Each row gives one of 11 crystals of two elements. The columns hold the Poisson's ratio and shear modulus, as calculated with EAM in LAMMPS 22 Jul 2025.

```
crystal   structure  Poisson's ratio  shear modulus (GPa)
Cu3Au    Cu3Au type           0.3919                 24.4
Fe5Cu3       I4/mmm           0.3758                 32.5
CuAg         P2_1/m           0.3777                 34.1
AuPd3    Cu3Au type           0.3941                 41.5
Ni3Pd          Imm2           0.3298                 55.7
Co3Pd          C2/m           0.3545                 56.4
CoCu          P-3m1           0.3232                 57.6
AlNi3    Cu3Au type           0.3293                 71.1
TiMo3          R-3m           0.2946                101.4
FeMo3         Fm-3m           0.2824                104.9
TaW            Imma           0.3093                105.2
```

The Poisson's ratio tends to fall as the shear modulus rises. Some crystals do not follow this. AuPd3 and Fe5Cu3 do not fit the tendency. The shear modulus is 41.5 GPa for AuPd3 and 32.5 GPa for Fe5Cu3. The Poisson's ratio is 0.3941 for AuPd3 and 0.3758 for Fe5Cu3, so the Poisson's ratio of AuPd3 is higher.